## Films that contain tellurium: minimum direct gap, electron affinity and surface energy

For 9 films that contain tellurium we ran PBEsol calculations in GPAW 26.7.0. The table shows the resulting minimum direct gap, electron affinity and surface energy.

```
crystal        crystal structure    film  minimum direct gap (eV)  electron affinity (eV)  surface energy (J/m²)
GaInTeS(100)              Pmn2_1   6.1 Å                    0.458                   4.824                  0.539
Hg5Te4S(100)                Imm2   9.1 Å                    0.718                   4.323                  0.173
Sc2GeTe4(100)              I-4m2  11.7 Å                    0.754                   4.314                  0.315
AgAuTe(100)                 Cmcm   6.6 Å                    0.757                   4.193                  0.265
Te2Se(100)                    C2   7.2 Å                    0.846                   4.063                  0.214
Pb3Te2S(100)              I4/mmm   8.9 Å                    0.747                   4.062                  0.223
HgTe(10-10)             wurtzite   4.0 Å                    1.010                   4.029                  0.147
ZnCd2Te3(010)               Imm2   6.7 Å                    1.522                   3.607                  0.314
ZnTe(11-20)             wurtzite   4.3 Å                    2.755                   2.872                  0.271
```

The surface energy ranges from 0.147 J/m² for HgTe(10-10) up to 0.539 J/m² for GaInTeS(100). In this table there is no clear relation between surface energy and electron affinity.